# Selenium-doped crystals: change in volume per atom and distance to the site's neighbours

The following table contains the change in volume per atom and distance to the site's neighbours of 6 selenium-doped crystals. None of the values are measured. They were obtained from calculations with r2SCAN+D3(BJ) in the unnamed code.

| crystal | crystal structure | defect | change in volume (%) | mean distance to neighbours (Å) |
|---|---|---|---|---|
| NbN | NiAs type | Se-doped, cell of 36 atoms | 3.769 | 2.4011 |
| Pt3Te4 | R-3m | Se-doped, cell of 28 atoms | -0.883 | 2.5827 |
| Sb2S3 | Pnma | Se-doped, cell of 40 atoms | 0.558 | 2.7375 |
| MgSiO3 | Pnma | Se-doped, cell of 40 atoms | 6.345 | 2.2699 |
| Bi2Te2S | R-3m | Se-doped, cell of 35 atoms | -0.747 | 2.8533 |
| MoS2 | P6_3/mmc | Se-doped, cell of 24 atoms | 0.973 | 2.5174 |

The values of change in volume per atom span the interval between Se-doped Pt3Te4, at -0.883 %, and Se-doped MgSiO3, at 6.345 %. As a rule, though not without exceptions, the crystals whose change in volume per atom is larger are those whose distance to the site's neighbours is smaller. The comparison of Se-doped Sb2S3 with Se-doped Pt3Te4 runs against this pattern. Although Se-doped Sb2S3 has a larger change in volume per atom (0.558 % versus -0.883 %), its distance to the site's neighbours of 2.7375 Å is larger than that of Se-doped Pt3Te4 (2.5827 Å). If the table is divided into the 3 crystals that contain sulfur and the others, the mean change in volume per atom of the two groups is 0.261 % and 3.077 % respectively.